The table below lists the ionisation energy and band gap of 10 films with (110) faces, all calculated with HSE06@PBE in GPAW. The structures themselves were not relaxed in these calculations. That step had been done earlier with PBEsol.

| crystal | crystal structure | film | ionisation energy (eV) | band gap (eV) |
|---|---|---|---|---|
| CdS(110) | zinc blende | 18.6 Å | 6.6 | 2.25 |
| ZnO(110) | zinc blende | 4.8 Å | 7.4 | 3.17 |
| SiC(110) | zinc blende | 20.0 Å, H-capped | 5.7 | 2.46 |
| Ge2N2O(110) | Cmc2_1 | 4.9 Å | 7.5 | 3.24 |
| PbTe(110) | rock salt | 4.6 Å | 4.9 | 1.50 |
| KF(110) | rock salt | 9.4 Å | 7.4 | 6.64 |
| BeSnP2(110) | I-42d | 9.5 Å | 5.6 | 1.05 |
| SrS(110) | – | 8 Å, Sr at the surface | 4.9 | 3.21 |
| Cs2SnCl6(110) | Fm-3m | 11.0 Å | 8.2 | 4.07 |
| AlP(110) | – | 12 Å, P at the surface | 6.2 | 1.94 |

Of all the crystals here, KF(110) has the largest band gap (6.64 eV) and BeSnP2(110) the smallest (1.05 eV). Here ionisation energy and band gap go hand in hand. Where the ionisation energy is higher, the band gap is usually larger too. Compare AlP(110) with SrS(110). AlP(110) has a higher ionisation energy, 6.2 eV against 4.9 eV, and still its band gap, at 1.94 eV, is smaller than that of SrS(110), at 3.21 eV. Ge2N2O(110) and KF(110) have nearly the same ionisation energy, 7.5 eV and 7.4 eV, but clearly different band gaps: 3.24 eV against 6.64 eV.